**Calculated shear modulus, refractive index, static permittivity and longitudinal speed of sound of crystals of two elements**

Calculated values of shear modulus, refractive index, static permittivity and longitudinal speed of sound are given for 13 crystals of two elements. All calculations were carried out in the unnamed plane-wave code at the r2SCAN level.

<table>
<tr><th>crystal</th><th>structure</th><th>shear modulus (GPa)</th><th>long-wavelength refractive index</th><th>static relative permittivity</th><th>longitudinal speed of sound (km/s)</th></tr>
<tr><td>GeO2</td><td>Pbcn</td><td>149</td><td>2.026</td><td>13.01</td><td>8.52</td></tr>
<tr><td>MgO</td><td>wurtzite</td><td>48</td><td>1.679</td><td>5.76</td><td>8.05</td></tr>
<tr><td>GaN</td><td>zinc blende</td><td>113</td><td>2.346</td><td>9.95</td><td>7.53</td></tr>
<tr><td>WN2</td><td>P-6m2</td><td>242</td><td>3.639</td><td>13.29</td><td>7.53</td></tr>
<tr><td>ZrO2</td><td>P4_2/nmc</td><td>71</td><td>2.253</td><td>55.40</td><td>6.87</td></tr>
<tr><td>SnO2</td><td>Pbcn</td><td>91</td><td>2.052</td><td>11.66</td><td>6.77</td></tr>
<tr><td>Y2O3</td><td>P-3m1</td><td>52</td><td>2.028</td><td>18.80</td><td>6.31</td></tr>
<tr><td>SrO</td><td>NiAs type</td><td>49</td><td>1.902</td><td>13.50</td><td>5.52</td></tr>
<tr><td>SiO2</td><td>I-42d</td><td>31</td><td>1.466</td><td>3.77</td><td>5.49</td></tr>
<tr><td>BaO</td><td>NiAs type</td><td>30</td><td>2.044</td><td>23.40</td><td>4.29</td></tr>
<tr><td>KCl</td><td>rock salt</td><td>10</td><td>1.500</td><td>4.73</td><td>4.08</td></tr>
<tr><td>MgTe</td><td>zinc blende</td><td>14</td><td>2.226</td><td>7.26</td><td>3.86</td></tr>
<tr><td>ZnTe</td><td>R3m</td><td>25</td><td>2.774</td><td>10.24</td><td>3.84</td></tr>
</table>

For most crystals in the table, a higher shear modulus is accompanied by a higher longitudinal speed of sound. One deviation is found for SnO2 and MgO. The shear modulus is 91 GPa for SnO2 and 48 GPa for MgO, while the longitudinal speed of sound is 6.77 km/s and 8.05 km/s, so the longitudinal speed of sound of SnO2 is lower despite its higher shear modulus. Of all entries, WN2 has the highest shear modulus, at 242 GPa, and KCl the lowest, at 10 GPa.